## Crystals of space group P3m1: density and mean nearest-neighbour distance

Here we consider 14 crystals of space group P3m1 and report their density and mean nearest-neighbour distance, which were calculated at the PBE+D3(BJ) level with VASP. The mean atomic mass listed in the table follows from the formula alone and was not computed.

| crystal | density (g/cm³) | mean atomic mass (u) | mean nearest-neighbour distance (Å) |
|---|---|---|---|
| ScB3As2N6 | 3.8 | 25.94 | 1.752 |
| Be2SbI | 4.6 | 66.67 | 2.408 |
| AlGa2As3 | 4.7 | 65.20 | 2.456 |
| ReMoSn2S8 | 5.5 | 64.67 | 2.497 |
| TiTaTeS3 | 6.2 | 75.43 | 2.504 |
| NbMoSe3S | 6.4 | 76.30 | 2.517 |
| ReSnSeS3 | 6.5 | 80.01 | 2.521 |
| VW3Se8 | 8.6 | 102.85 | 2.521 |
| Mo2Te2SeS | 7.3 | 93.02 | 2.586 |
| HfTeS | 7.5 | 112.72 | 2.647 |
| In4TeSeS2 | 5.2 | 91.25 | 2.650 |
| ZrPb3Se4S4 | 6.6 | 96.41 | 2.747 |
| Bi6TeSe5 | 8.2 | 148.03 | 2.966 |
| Bi8Se3S | 9.0 | 161.73 | 3.003 |

On the whole, the mean atomic mass is higher where the mean nearest-neighbour distance is larger, although the trend is not strict. Not every pair follows this pattern. Although In4TeSeS2 has a larger mean nearest-neighbour distance than VW3Se8, 2.650 Å versus 2.521 Å, its mean atomic mass of 91.25 u is lower than that of VW3Se8, which is 102.85 u. Among these crystals, Bi8Se3S has the largest mean nearest-neighbour distance, at 3.003 Å, while ScB3As2N6 has the smallest, at 1.752 Å.